For 11 crystals of space group P4/mmm, the density and mean nearest-neighbour distance listed in the table are results of calculations carried out with VASP 6.6.1 at the PBE level.

| crystal | density (g/cm³) | mean nearest-neighbour distance (Å) |
|---|---|---|
| TaNbRu2 | 12.30 | 2.725 |
| Mn6ZnHgCN | 8.42 | 2.111 |
| Cr6RhRuN2 | 8.18 | 2.059 |
| Ti2Al2RhRu3 | 8.14 | 2.600 |
| La2CrFeO6 | 6.82 | 2.091 |
| Ca2ZnCdO4 | 5.09 | 2.352 |
| LiCoO2 | 4.97 | 1.888 |
| Cs2LiGaI6 | 4.37 | 3.096 |
| CsRbSn2Br6 | 3.79 | 3.184 |
| GaHF2 | 3.53 | 1.815 |
| CaMgO2 | 3.30 | 2.294 |

Knowing the mean nearest-neighbour distance of a crystal in this set says little about its density, since the two vary without any evident pattern. A mean density of 9.54 g/cm³ is found for the 3 crystals that contain ruthenium, whereas the others reach an average of 5.04 g/cm³.